Computed density and volume per atom of crystals that contain bromine

The following table holds the density and volume per atom of 12 crystals that contain bromine. Each value was obtained from a PET-OMat-S calculation in UPET 0.3.1.

| crystal | density (g/cm³) | volume per atom (Å³) |
|---|---|---|
| VBrN (Cmmm) | 5.29 | 15.159 |
| KHgBr3 (R3c) | 4.62 | 34.468 |
| SrBrF (P4/nmm) | 4.55 | 22.710 |
| VCuBr2F (P2/m) | 4.53 | 21.498 |
| Ca2BiBr (P-6m2) | 4.45 | 34.456 |
| Cs2AgSbBr6 (Fm-3m) | 4.40 | 36.816 |
| CsGeBr3 (cubic perovskite) | 4.17 | 35.450 |
| Cs4PbBr6 (R-3c) | 4.02 | 45.743 |
| Rb2SrPbBr6 (P2_1/c) | 3.92 | 40.016 |
| CsSnIBrCl (Pmmm) | 3.89 | 42.146 |
| Cs3SbBr6 (Fm-3m) | 3.43 | 48.445 |
| CaBrCl (P2/m) | 2.71 | 31.714 |

The density ranges from 2.71 g/cm³ for CaBrCl to 5.29 g/cm³ for VBrN. On the whole, the crystals with the larger volume per atom are those with the lower density. Compare Cs2AgSbBr6 with CaBrCl. The volume per atom is 36.816 Å³ for Cs2AgSbBr6 and 31.714 Å³ for CaBrCl. The density, however, is 4.40 g/cm³ for Cs2AgSbBr6 and 2.71 g/cm³ for CaBrCl, so it is higher for Cs2AgSbBr6. The atoms in Cs2AgSbBr6 occupy more room than those in CaBrCl. They are also heavier, with a mean mass of 97.5 u against 51.8 u. The mass difference is the larger effect, and it makes Cs2AgSbBr6 the denser crystal.